# Table of density and volume per atom for crystals that contain oxygen

Below are calculated values of density and volume per atom for 7 crystals that contain oxygen. The calculations used PET-OMAD-S in UPET.

```
crystal    structure  density (g/cm³)  volume per atom (Å³)
CaSeO4        I4_1/a             4.13                 12.28
Nb2O5           Pbam             3.60                 17.53
ZrSnPb2O6       Imm2             8.48                 14.11
Hf2NbO6        P-3m1             9.66                 10.42
NbAlPb2O6     P4/mmm             8.62                 12.14
LiTaO3           R-3             7.05                 11.10
Nb6WC2O5        P3m1             8.52                 11.77
```

The highest density here is 9.66 g/cm³, for Hf2NbO6. The lowest is 3.60 g/cm³, for Nb2O5. Where the volume per atom is larger, the density is mostly lower.

NbAlPb2O6 and LiTaO3 do not fit the tendency. The volume per atom is 12.14 Å³ for NbAlPb2O6 and 11.10 Å³ for LiTaO3. The density is 8.62 g/cm³ for NbAlPb2O6 and 7.05 g/cm³ for LiTaO3, so the density of NbAlPb2O6 is higher. Heavier atoms explain why NbAlPb2O6 is denser than LiTaO3. The mean atomic mass is 63.0 u for NbAlPb2O6 and 47.2 u for LiTaO3. This difference outweighs the larger volume per atom of NbAlPb2O6. Density depends on nothing but these two quantities. CaSeO4 and NbAlPb2O6 match closely in volume per atom (12.28 Å³, 12.14 Å³). Their density values of 4.13 g/cm³ and 8.62 g/cm³ do not.